# Defect formation energy and outward shift of the neighbours of point defects in crystals that contain tantalum

The table lists defect formation energy and outward shift of the neighbours for 6 point defects in crystals that contain tantalum. All values were calculated with PBEsol in VASP.

```
crystal     crystal structure                                             defect  defect formation energy (eV)  mean outward shift of neighbours (Å)
TaNbW2                   Pmmm                       Ta vacancy, cell of 31 atoms                         3.877                                -0.077
ZrTa2C3                 P-3m1                Ta-on-Zr antisite, cell of 24 atoms                         0.765                                -0.047
TiTaAl3Co3              P-4m2                Ti-on-Ta antisite, cell of 32 atoms                        -0.758                                -0.019
TaV4Mo                  F-43m                 V-on-Ta antisite, cell of 24 atoms                         0.734                                -0.019
Ti2TaNbSi4               Pmmm  Nb-on-Si antisite (site 2 of 2), cell of 32 atoms                         1.212                                 0.010
TiTaAlC                 P-3m1  Al-on-C antisite (next to 6 Ti), cell of 32 atoms                         5.969                                 0.250
```

Knowing the outward shift of the neighbours of a crystal here says little about its defect formation energy. Averaged over the 3 crystals that contain titanium, the outward shift of the neighbours is 0.080 Å. The remaining crystals give -0.048 Å. For the outward shift of the neighbours, the Ta vacancy in TaNbW2 marks the low end of the table and the Al-on-C antisite in TiTaAlC the high end.